For 11 crystals with the rock-salt structure, the table gives lattice parameter a and density as calculated with PBE in VASP 6.6.1.

| crystal | a (Å) | density (g/cm³) |
|---|---|---|
| TmS | 5.58 | 7.70 |
| NbC | 4.49 | 7.70 |
| AgI | 6.16 | 6.68 |
| ZrC | 4.71 | 6.56 |
| ZnSe | 5.37 | 6.18 |
| FeO | 4.31 | 5.96 |
| NiSi | 4.74 | 5.41 |
| FeSi | 4.71 | 5.33 |
| BaNd | 7.23 | 4.95 |
| BeAs | 4.83 | 4.94 |
| GeBr | 6.05 | 4.57 |

The density does not follow the lattice parameter a in any clear way across these crystals. For AgI and GeBr, similar values of lattice parameter a, 6.16 Å and 6.05 Å, come with distinct values of density, 6.68 g/cm³ and 4.57 g/cm³.